Crystals of space group Ccce: calculated lattice parameter b and lattice parameter a

Using VASP with r2SCAN, we obtained the lattice parameter b and lattice parameter a of 15 crystals of space group Ccce, listed below.

```
crystal  b (Å)  a (Å)
Ag4Bi    15.26   5.67
Al4Pt    11.60   5.48
AuSi4    10.30   5.60
IrSn4    11.66   6.35
AuSn4    11.89   6.58
Cd4Pt    12.30   6.22
AuSb4    12.91   6.40
In4Au    12.07   6.43
CuSn4    12.08   6.32
Mg4Pd    11.36   6.20
AuGe4    10.76   6.00
PdSb4    12.08   6.36
PtSb4    12.37   6.35
Ag4Au    12.95   5.53
AgSn4    12.22   6.48
```

Here the lattice parameter a and the lattice parameter b appear largely unrelated. Down a single group of the periodic table, the lattice parameter a climbs step by step: CuSn4 6.32 Å, AgSn4 6.48 Å, AuSn4 6.58 Å. The 4 crystals that contain tin have a mean lattice parameter a of 6.43 Å, compared with 6.02 Å for the rest.